### Calculated mean nearest-neighbour distance, ionisation energy, band gap and electron affinity of films with (11-20) faces

We report here the mean nearest-neighbour distance, ionisation energy, band gap and electron affinity of 17 films with (11-20) faces. Each value comes from a PBE calculation run in VASP.

| crystal | crystal structure | film | mean nearest-neighbour distance (Å) | ionisation energy (eV) | band gap (eV) | electron affinity (eV) |
|---|---|---|---|---|---|---|
| Mg3Bi2(11-20) | P-3m1 | 4.7 Å | 2.9156 | 4.53 | 1.0 | 3.50 |
| LuYO3(11-20) | P-3m1 | 5.4 Å | 2.1607 | 3.88 | 2.0 | 1.85 |
| Al8BiSbAs4P2(11-20) | – | 8 Å, Bi at the surface | 2.4519 | 5.00 | 0.9 | 4.08 |
| AlP(11-20) | wurtzite | 3.9 Å | 2.3070 | 5.98 | 2.2 | 3.75 |
| GaAlN2(11-20) | P3m1 | 4.8 Å | 1.8523 | 5.44 | 1.5 | 3.92 |
| Ga2In2AsP3(11-20) | R3m | 4.1 Å | 2.3911 | 5.44 | 1.8 | 3.61 |
| AlAs(11-20) | wurtzite | 4.0 Å | 2.4194 | 5.70 | 2.0 | 3.68 |
| ZnCdTeSe(11-20) | R3m | 4.4 Å | 2.5137 | 5.60 | 2.0 | 3.56 |
| AlGaInAs3(11-20) | P3m1 | 10.4 Å | 2.5022 | 5.03 | 0.9 | 4.12 |
| AlGaAsN(11-20) | R3m | 7.1 Å | 2.0391 | 4.84 | 0.8 | 4.08 |
| HgZnTe2(11-20) | R3m | 4.5 Å | 2.6570 | 5.27 | 1.6 | 3.64 |
| MgZnSeS(11-20) | R3m | 8.1 Å | 2.3813 | 6.11 | 2.5 | 3.64 |
| ZnSe(11-20) | wurtzite | 4.0 Å | 2.3993 | 6.03 | 2.7 | 3.33 |
| AlGa2As2P(11-20) | P3m1 | 6.0 Å | 2.4171 | 5.26 | 0.4 | 4.84 |
| GaInAsN(11-20) | – | 8 Å, As at the surface | 2.0972 | 5.08 | 0.5 | 4.56 |
| ZnS(11-20) | R3m | 7.7 Å | 2.2921 | 6.16 | 2.5 | 3.62 |
| Al5As2P3(11-20) | R3m | 7.9 Å | 2.3709 | 5.58 | 1.3 | 4.29 |

There is a general tendency for the band gap to be larger in crystals whose ionisation energy is higher. Against this trend, AlGa2As2P(11-20) has a higher ionisation energy than LuYO3(11-20) (5.26 eV versus 3.88 eV), and still the band gap of AlGa2As2P(11-20) is smaller: 0.4 eV against 2.0 eV. The ionisation energy is almost equal for HgZnTe2(11-20) (5.27 eV) and AlGa2As2P(11-20) (5.26 eV), whereas the band gap is 1.6 eV for the former and 0.4 eV for the latter. Among the entries, 5 contain zinc. Their mean ionisation energy is 5.83 eV, compared with 5.15 eV for the rest. Among these crystals, ZnS(11-20) has the highest ionisation energy (6.16 eV), while LuYO3(11-20) has the lowest (3.88 eV).